**Table of mean nearest-neighbour distance and surface energy for films that contain tungsten**

Below are mean nearest-neighbour distance and surface energy for 6 films that contain tungsten. All numbers come from SevenNet-0 calculations run in SevenNet 0.13.0.

```
crystal       crystal structure    film  mean nearest-neighbour distance (Å)  surface energy (J/m²)
WMo(100)                   Cmmm   7.9 Å                               2.6668                   4.49
W2Mo(10-10)           CdI2 type  15.4 Å                               2.5702                   4.35
TaW2Mo2(110)             I4/mmm   4.5 Å                               2.5330                   2.54
WMo3(010)                  Cmmm   4.4 Å                               2.4980                   2.48
WB(110)                I4_1/amd   6.7 Å                               2.0618                   2.22
WMoN2(11-20)               P3m1   4.4 Å                               1.9776                   1.17
```

At 2.6668 Å, the mean nearest-neighbour distance of WMo(100) is the largest in the set, while WMoN2(11-20) sits at the bottom with 1.9776 Å. The order by surface energy and the order by mean nearest-neighbour distance match without exception.